# Crystals of space group P3m1 that contain sulfur: elastic constant C33, lattice parameter a and Debye temperature

This table covers 10 crystals of space group P3m1 that contain sulfur. It gives their elastic constant C33, lattice parameter a and Debye temperature, calculated with SevenNet-l3i5. The program was SevenNet 0.13.0.

| crystal | C33 (GPa) | a (Å) | elastic Debye temperature (K) |
|---|---|---|---|
| Cd5HgSe3S3 | 79 | 4.3026 | 180.2 |
| MgHg2S3 | 75 | 4.1810 | 184.9 |
| Zn2Hg2SeS3 | 104 | 4.0759 | 191.9 |
| LaLuSO2 | 40 | 3.9575 | 215.1 |
| Be2Hg2SeS3 | 145 | 3.8611 | 230.2 |
| MgCd2S3 | 82 | 4.1459 | 233.6 |
| Zn6TeS5 | 115 | 3.9280 | 268.1 |
| MgZn2SeS2 | 104 | 3.9788 | 284.0 |
| Zn4SeS3 | 119 | 3.9020 | 301.6 |
| MgZn2S3 | 114 | 3.9088 | 332.6 |

- MgZn2S3 has the highest Debye temperature in the table, 332.6 K. Cd5HgSe3S3 has the lowest Debye temperature, 180.2 K.
- As a rule, the Debye temperature is lower where the lattice parameter a is larger. The rule is not strict.
- Not every pair fits. For MgZn2SeS2 the lattice parameter a is 3.9788 Å and the Debye temperature is 284.0 K. For Be2Hg2SeS3 they are 3.8611 Å and 230.2 K. The Debye temperature of MgZn2SeS2 is higher, although its lattice parameter a is larger.
- MgCd2S3 and LaLuSO2 form a further exception. With 4.1459 Å, MgCd2S3 has a larger lattice parameter a than LaLuSO2 with 3.9575 Å. But the Debye temperature of MgCd2S3 is higher: 233.6 K for MgCd2S3, 215.1 K for LaLuSO2.
- One element moves down its group in the series MgZn2S3 332.6 K, MgCd2S3 233.6 K, MgHg2S3 184.9 K. The Debye temperature decreases at every step.